## Crystals of space group R3: Debye temperature, Poisson's ratio, bulk modulus and elastic constant C13

Calculated values of Debye temperature, Poisson's ratio, bulk modulus and elastic constant C13 for 8 crystals of space group R3 follow. Method: PBE. Program: unnamed code.

```json
[
  {"crystal": "Ti2CdGeO6", "elastic Debye temperature (K)": 359, "Poisson's ratio": 0.3694, "bulk modulus (GPa)": 108, "C13 (GPa)": 74},
  {"crystal": "ScAlBi2O6", "elastic Debye temperature (K)": 376, "Poisson's ratio": 0.3349, "bulk modulus (GPa)": 140, "C13 (GPa)": 98},
  {"crystal": "LuAlGa2O6", "elastic Debye temperature (K)": 508, "Poisson's ratio": 0.3048, "bulk modulus (GPa)": 172, "C13 (GPa)": 92},
  {"crystal": "Al3GaSe6", "elastic Debye temperature (K)": 310, "Poisson's ratio": 0.3028, "bulk modulus (GPa)": 71, "C13 (GPa)": 39},
  {"crystal": "ScAlGa2O6", "elastic Debye temperature (K)": 641, "Poisson's ratio": 0.3016, "bulk modulus (GPa)": 191, "C13 (GPa)": 107},
  {"crystal": "Al3BiO6", "elastic Debye temperature (K)": 569, "Poisson's ratio": 0.2846, "bulk modulus (GPa)": 172, "C13 (GPa)": 82},
  {"crystal": "LuAl3O6", "elastic Debye temperature (K)": 635, "Poisson's ratio": 0.2734, "bulk modulus (GPa)": 188, "C13 (GPa)": 91},
  {"crystal": "Ga7Sb3AsP3", "elastic Debye temperature (K)": 318, "Poisson's ratio": 0.2300, "bulk modulus (GPa)": 59, "C13 (GPa)": 26}
]
```

Elastic constant C13 and bulk modulus tend to rise together: a higher elastic constant C13 mostly means a higher bulk modulus. ScAlBi2O6 is an exception: its elastic constant C13 is higher than that of LuAl3O6 (98 GPa against 91 GPa), yet its bulk modulus is lower (140 GPa against 188 GPa). ScAlGa2O6 has the highest elastic constant C13 in the table (107 GPa), Ga7Sb3AsP3 the lowest elastic constant C13 (26 GPa).